Formation energy and density of states near the Fermi level across a set of crystals that contain molybdenum

The table below lists the formation energy and density of states near the Fermi level of 8 crystals that contain molybdenum, all calculated with r2SCAN in GPAW.

| crystal | structure | formation energy (eV/atom) | DOS within 0.2 eV of the Fermi level (states/eV per atom) |
|---|---|---|---|
| W3Mo5 | C2 | 0.0009 | 0.5 |
| Al4Ir2Ru2Mo | P3m1 | -0.2022 | 0.7 |
| NbPtIrMo5 | Pmm2 | -0.1576 | 1.1 |
| TaMo2CN2 | P3m1 | -0.6029 | 0.3 |
| Ti2NbMoSi4 | Pmm2 | -0.3814 | 0.4 |
| NbMoN2 | Imm2 | -0.8995 | 0.4 |
| MoB | WC type | 0.0943 | 0.9 |
| ZrMoCN | R3m | -0.8519 | 0.4 |

Sorting the crystals by density of states near the Fermi level reveals a general tendency for the formation energy to be higher where the density of states near the Fermi level is higher. The trend does not hold for every pair. For NbMoN2 the density of states near the Fermi level is 0.4 states/eV per atom, higher than the 0.3 states/eV per atom of TaMo2CN2, but the formation energy of NbMoN2 is -0.8995 eV/atom, which is lower than the -0.6029 eV/atom found for TaMo2CN2. Among all entries, the highest formation energy is found for MoB and the lowest formation energy for NbMoN2, with values of 0.0943 eV/atom and -0.8995 eV/atom respectively.